The table below lists the static permittivity, minimum direct gap and electronic permittivity of 12 crystals of space group P-4m2, all calculated with PBEsol in Quantum ESPRESSO 7.5.

| crystal | static relative permittivity | minimum direct gap (eV) | electronic relative permittivity |
|---|---|---|---|
| ZrHfN2F2 | 31 | 3.7 | 6.4 |
| Sc2AlInN4 | 12 | 1.8 | 6.5 |
| YAlN2 | 12 | 2.2 | 6.4 |
| Al2AsP | 11 | 1.3 | 8.9 |
| ZnBeTe2 | 10 | 1.9 | 8.3 |
| Zn2SeS | 10 | 1.6 | 6.7 |
| ScAl5N6 | 9 | 2.7 | 5.1 |
| GaAl3N4 | 9 | 3.2 | 4.9 |
| MgZnSe2 | 9 | 1.7 | 6.0 |
| Be2TeSe | 8 | 1.7 | 7.0 |
| ZnBeS2 | 8 | 3.1 | 5.8 |
| Be2SeS | 8 | 2.5 | 5.8 |

The table showed a tendency for the electronic permittivity to be lower in crystals whose minimum direct gap was larger. One case ran the other way: ZrHfN2F2, with the larger minimum direct gap (3.7 eV against 2.7 eV for ScAl5N6), had an electronic permittivity of 6.4, higher than the 5.1 of ScAl5N6.